Below are the minimum direct gap and electron affinity of 9 films with (100) faces, obtained from PBE calculations in VASP 6.6.1. Geometries come from a separate, earlier relaxation with PBEsol.

| crystal | crystal structure | film | minimum direct gap (eV) | electron affinity (eV) |
|---|---|---|---|---|
| ZrSi3O8(100) | Cmmm | 9.1 Å | 1.979 | 4.82 |
| GaIn2As3(100) | I-4m2 | 8.4 Å | 0.864 | 3.98 |
| BaCO3(100) | C2/m | 6.7 Å | 3.859 | 1.48 |
| SiGe4Sn(100) | Imm2 | 6.1 Å, H-capped | 1.154 | 3.51 |
| Hf3SiO8(100) | Cmmm | 9.9 Å | 1.829 | 4.55 |
| Al2GaAs3(100) | Imm2 | 4.0 Å | 1.917 | 3.70 |
| GePbSeS(100) | Pmn2_1 | 8.0 Å | 0.901 | 3.69 |
| CuAgS(100) | Cmcm | 7.8 Å | 1.636 | 3.98 |
| MgGeO3(100) | C2/m | 6.2 Å | 3.642 | 4.32 |

Among these crystals, the electron affinity is largest for ZrSi3O8(100) (4.82 eV) and smallest for BaCO3(100) (1.48 eV). No consistent trend links the electron affinity to the minimum direct gap here.